This section collects band gaps for 9 crystals that contain lithium. The values are results of HSE06@PBE calculations carried out with GPAW. The crystal structures used here had been relaxed beforehand with PBEsol. The mean atomic mass listed in the table is not a calculated result. It follows directly from the chemical formula. The results here do not indicate whether every crystal listed can be made. Several may exist only on paper.

| crystal | mean atomic mass (u) | band gap (eV) |
|---|---|---|
| LiSn2BiO6 (R3) | 55 | 3.0 |
| LiAlO2 (I4_1/amd) | 16 | 8.0 |
| Li4H8I2BrClO4 (Pm) | 23 | 5.2 |
| KLiTa2O6 (R3) | 50 | 4.8 |
| LiTaSe2 (P6_3/mmc) | 86 | 1.0 |
| LiGaS2 (Pca2_1) | 35 | 3.3 |
| LiCl (wurtzite) | 21 | 7.3 |
| Li2HfF6 (P-31m) | 34 | 10.2 |
| LiAlO2 (P4/mmm) | 16 | 5.9 |

- The band gap and the mean atomic mass tend to move in opposite directions: a larger band gap usually comes with a lower mean atomic mass.
- Not every pair follows the rule. For Li2HfF6 the band gap is 10.2 eV and for LiAlO2 (P4/mmm) it is 5.9 eV, yet the mean atomic mass of Li2HfF6 (34 u) is higher than that of LiAlO2 (P4/mmm) (16 u).
- Among these crystals, Li2HfF6 has the largest band gap (10.2 eV), while LiTaSe2 has the smallest (1.0 eV).